Here are mean nearest-neighbour distance and maximum zone-centre phonon frequency without LO shift of 8 crystals of three elements. Every number comes from a PET-OMat-S calculation in UPET.

| crystal | structure | mean nearest-neighbour distance (Å) | max. phonon at Γ, no LO shift (cm⁻¹) |
|---|---|---|---|
| GaCu2Au | Heusler | 2.6514 | 169 |
| InFe2Rh3 | P-3m1 | 2.6041 | 227 |
| Hg2TeS | P3m1 | 2.6690 | 218 |
| CaSn2Sb2 | P-3m1 | 3.1449 | 115 |
| TlBiS2 | R-3m | 2.9519 | 236 |
| Ti8Ge7C | F-43m | 2.3647 | 578 |
| Ga3AlAs4 | Amm2 | 2.4866 | 349 |
| YInN2 | P4/mmm | 2.4087 | 454 |

Of all entries, CaSn2Sb2 has the largest mean nearest-neighbour distance, at 3.1449 Å. Ti8Ge7C has the smallest, at 2.3647 Å. Maximum zone-centre phonon frequency without LO shift and mean nearest-neighbour distance run against each other here: a higher maximum zone-centre phonon frequency without LO shift mostly comes with a smaller mean nearest-neighbour distance. Compare TlBiS2 with GaCu2Au: maximum zone-centre phonon frequency without LO shift 236 cm⁻¹ against 169 cm⁻¹, so TlBiS2 has the higher maximum zone-centre phonon frequency without LO shift. Its mean nearest-neighbour distance, 2.9519 Å, is still larger than the 2.6514 Å of GaCu2Au.